**Calculated volume per atom, density of states near the Fermi level and formation energy of crystals that contain aluminium**

Using VASP 6.6.1 at the LDA level, we obtained the volume per atom, density of states near the Fermi level and formation energy of 14 crystals that contain aluminium, as listed below. Mean atomic masses were taken from the formulas and are not results of the calculations.

```
crystal	volume per atom (Å³)	DOS within 0.2 eV of the Fermi level (states/eV per atom)	formation energy (eV/atom)	mean atomic mass (u)
BeAl (R-3m)	12.47	0.280	0.275	18.00
AlGePbH (P3m1)	18.02	0.119	0.099	76.95
ZnAl2 (CdI2 type)	15.23	0.343	0.012	39.78
Al5Cu (P2/m)	14.91	0.388	-0.027	33.08
Al3Cu3Ru2 (P-6m2)	13.82	0.429	-0.112	59.22
Al2In2Sb3P (R3m)	28.81	0.052	-0.124	84.98
Al6Cu2Ru (I4/mmm)	15.71	0.418	-0.241	43.34
ZrTaAl2 (P4/mmm)	17.12	0.542	-0.326	81.53
Al3Cu3Ir2 (P-6m2)	14.06	0.396	-0.332	82.00
Al3Co (P6_3/mmc)	13.45	0.198	-0.453	34.97
Al3Co2 (P-3m1)	12.98	0.756	-0.517	39.76
Al2CoNi (P4/mmm)	11.21	0.550	-0.690	42.90
AlB3SbN3 (P3m1)	9.53	0.110	-0.733	27.90
NbAlN2 (P-3m1)	9.35	0.278	-1.438	36.98
```

At 0.756 states/eV per atom, the density of states near the Fermi level of Al3Co2 is the highest in the table. That of Al2In2Sb3P, 0.052 states/eV per atom, is the lowest. Comparing the mean atomic mass with the density of states near the Fermi level across the table reveals no clear trend. Similar mean atomic masses do not guarantee similar densities of states near the Fermi level: ZnAl2 and Al3Co2 have mean atomic masses of 39.78 u and 39.76 u but densities of states near the Fermi level of 0.343 states/eV per atom and 0.756 states/eV per atom.